### The mean nearest-neighbour distance and density of crystals of the CdI2 type

For 11 crystals of the CdI2 type, the table gives the mean nearest-neighbour distance and density. The values come from calculations with r2SCAN+SOC, carried out in the unnamed plane-wave code. The column of mean atomic masses is taken from the formulas rather than computed.

| crystal | mean atomic mass (u) | mean nearest-neighbour distance (Å) | density (g/cm³) |
|---|---|---|---|
| V2C | 38 | 2.0175 | 5.9 |
| Ti2N | 37 | 2.0894 | 4.9 |
| Mo2C | 68 | 2.1113 | 9.0 |
| Ti2C | 36 | 2.1126 | 4.5 |
| W2C | 127 | 2.1205 | 16.9 |
| Ta2C | 125 | 2.1881 | 15.0 |
| Hf2N | 124 | 2.2566 | 13.3 |
| Hf2C | 123 | 2.2721 | 12.4 |
| Zr2N | 65 | 2.2806 | 6.6 |
| Zr2C | 65 | 2.3025 | 6.2 |
| Zr2S | 72 | 2.5854 | 5.8 |

The density is highest for W2C (16.9 g/cm³). It is lowest for Ti2C (4.5 g/cm³). Where the density is higher, the mean atomic mass is usually higher too. The tendency does not hold for Zr2N and Zr2S. Although the density is higher for Zr2N, at 6.6 g/cm³ compared with 5.8 g/cm³, its mean atomic mass of 65 u is lower than the 72 u of Zr2S. The atoms in Zr2S are heavier than those in Zr2N. They also occupy more room, 20.326 Å³ per atom against 16.417 Å³. The volume difference is the larger effect, and it makes Zr2S the less dense crystal. For the 3 crystals that contain zirconium, the mean density is 6.2 g/cm³. It is 10.2 g/cm³ for all other crystals. The series Ti2N 4.9 g/cm³, Zr2N 6.6 g/cm³, Hf2N 13.3 g/cm³ replaces one element by its heavier homologues. Each replacement raises the density.